Table of gap between filled and empty levels and maximum atomic spin moment for antimony-doped crystals

The gap between filled and empty levels and maximum atomic spin moment of 9 antimony-doped crystals follow. They were calculated with GPAW, using HSE06@PBE. The crystal structures were relaxed beforehand with a different method, PBEsol.

| crystal | crystal structure | defect | gap between filled and empty levels (eV) | max. spin moment of an atom (μB) |
|---|---|---|---|---|
| Al2TeSe | – | Sb-doped, sheet, cell of 36 atoms | 0.8 | 0.20 |
| Li4GeO4 | Cmcm | Sb-doped, cell of 36 atoms | 1.4 | 0.16 |
| Si7Ge5N16 | P1 | Sb-doped, cell of 28 atoms | 1.0 | 0.19 |
| Si3GeO8 | P-4 | Sb-doped, cell of 24 atoms | 1.4 | 0.19 |
| Ga2CdS4 | I-4 | Sb-doped, cell of 35 atoms | 0.9 | 0.23 |
| Hg3Te2Br2 | I2_13 | Sb-doped, cell of 28 atoms | 0.7 | 0.19 |
| Zn2SeS | R3m | Sb-doped, cell of 28 atoms | 0.9 | 0.25 |
| GeSe2 | Fdd2 | Sb-doped, cell of 36 atoms | 0.6 | 0.13 |
| SiO2 | C2/c | Sb-doped, cell of 24 atoms | 1.6 | 0.22 |

The gap between filled and empty levels ranges from 0.6 eV for Sb-doped GeSe2 to 1.6 eV for Sb-doped SiO2. The maximum atomic spin moment does not predict the gap between filled and empty levels here. No clear tendency is visible.